# Crystals that contain cadmium and their calculated band gap, density and volume per atom

For 13 crystals that contain cadmium, the band gap, density and volume per atom given in the table were obtained from SCAN calculations performed with VASP 6.6.1. The mean atomic mass requires no calculation, as it is fixed by the chemical formula.

| crystal | mean atomic mass (u) | band gap (eV) | density (g/cm³) | volume per atom (Å³) |
|---|---|---|---|---|
| Li2CdSi (P-6m2) | 38.59 | 0.00 | 3.561 | 18.00 |
| Mg6InCd (P-6m2) | 46.63 | 0.00 | 3.615 | 21.42 |
| MgCd3O4 (Amm2) | 53.19 | 0.66 | 5.613 | 15.74 |
| Ga2CdS4 (I-4) | 54.30 | 2.68 | 3.977 | 22.68 |
| CdGeP2 (I-42d) | 61.75 | 1.14 | 4.578 | 22.40 |
| Zr2CdHgS6 (R32) | 68.78 | 1.14 | 5.066 | 22.54 |
| CdS (zinc blende) | 72.23 | 1.48 | 4.770 | 25.15 |
| MgCd7Si4 (P-43m) | 76.96 | 0.00 | 5.945 | 21.50 |
| Cd3SeS2 (I-4m2) | 80.05 | 1.23 | 5.049 | 26.33 |
| MgCd2Se3 (P3m1) | 81.01 | 1.45 | 4.832 | 27.84 |
| Cd4TeS3 (P-43m) | 84.18 | 1.05 | 5.081 | 27.51 |
| CdSe (P3_121) | 95.69 | 0.42 | 6.255 | 25.40 |
| Cd2TeSe (P-4m2) | 107.85 | 0.80 | 5.656 | 31.66 |

The mean atomic mass and the volume per atom tend to increase together, so that crystals whose mean atomic mass is higher mostly show a larger volume per atom. For MgCd7Si4 and Ga2CdS4 the tendency does not hold. With 76.96 u, the mean atomic mass of MgCd7Si4 is higher than the 54.30 u of Ga2CdS4, yet its volume per atom, 21.50 Å³, is smaller than 22.68 Å³. A further exception concerns CdSe and MgCd2Se3: although CdSe has the higher mean atomic mass (95.69 u against 81.01 u), its volume per atom of 25.40 Å³ is smaller than the 27.84 Å³ found for MgCd2Se3. A mean volume per atom of 27.81 Å³ is found for the 4 crystals that contain selenium, against 21.88 Å³ for the remaining crystals. Among the crystals in the table, Cd2TeSe has the largest volume per atom (31.66 Å³), whereas MgCd3O4 has the smallest (15.74 Å³).